Below are formation energy, mean nearest-neighbour distance and minimum direct gap of 16 crystals of three elements. The values come from mBEEF calculations run in VASP.

<table>
<tr><th>crystal</th><th>structure</th><th>formation energy (eV/atom)</th><th>mean nearest-neighbour distance (Å)</th><th>minimum direct gap (eV)</th></tr>
<tr><td>InPF6</td><td>R-3</td><td>-2.625</td><td>1.79</td><td>5.36</td></tr>
<tr><td>TiSiO4</td><td>F-43m</td><td>-3.198</td><td>1.64</td><td>4.86</td></tr>
<tr><td>KNbO3</td><td>R3m</td><td>-2.796</td><td>2.04</td><td>4.25</td></tr>
<tr><td>InAsF6</td><td>R-3</td><td>-2.261</td><td>1.90</td><td>4.17</td></tr>
<tr><td>ZnBeS2</td><td>I-42d</td><td>-1.028</td><td>2.18</td><td>3.95</td></tr>
<tr><td>NaLi2P</td><td>Heusler</td><td>-0.685</td><td>2.67</td><td>3.71</td></tr>
<tr><td>YAgO2</td><td>R-3m</td><td>-2.579</td><td>2.11</td><td>3.61</td></tr>
<tr><td>TiGeO4</td><td>I-4m2</td><td>-2.557</td><td>1.89</td><td>3.13</td></tr>
<tr><td>NaLi2As</td><td>Heusler</td><td>-0.709</td><td>2.75</td><td>2.71</td></tr>
<tr><td>SrCa2As2</td><td>P-3m1</td><td>-1.314</td><td>3.01</td><td>2.53</td></tr>
<tr><td>GaAlP2</td><td>P-4m2</td><td>-0.614</td><td>2.37</td><td>2.25</td></tr>
<tr><td>Al2CO</td><td>P-4m2</td><td>-1.467</td><td>1.92</td><td>1.96</td></tr>
<tr><td>ScPdSb</td><td>half-Heusler</td><td>-1.224</td><td>2.74</td><td>1.20</td></tr>
<tr><td>Al2HgTe4</td><td>P-42m</td><td>-0.487</td><td>2.67</td><td>1.10</td></tr>
<tr><td>ScPdAs</td><td>half-Heusler</td><td>-1.170</td><td>2.64</td><td>0.62</td></tr>
<tr><td>Sn2PbTe3</td><td>P-3m1</td><td>-0.292</td><td>3.18</td><td>0.30</td></tr>
</table>

The largest minimum direct gap in the table belongs to InPF6 (5.36 eV), the smallest to Sn2PbTe3 (0.30 eV). As a rule, the formation energy is lower in crystals whose minimum direct gap is larger. Compare NaLi2P and Al2CO: minimum direct gap is 3.71 eV and 1.96 eV, formation energy is -0.685 eV/atom and -1.467 eV/atom. So NaLi2P has the larger minimum direct gap but the higher formation energy. The 3 crystals that contain aluminium have a mean minimum direct gap of 1.77 eV. The others average 3.11 eV.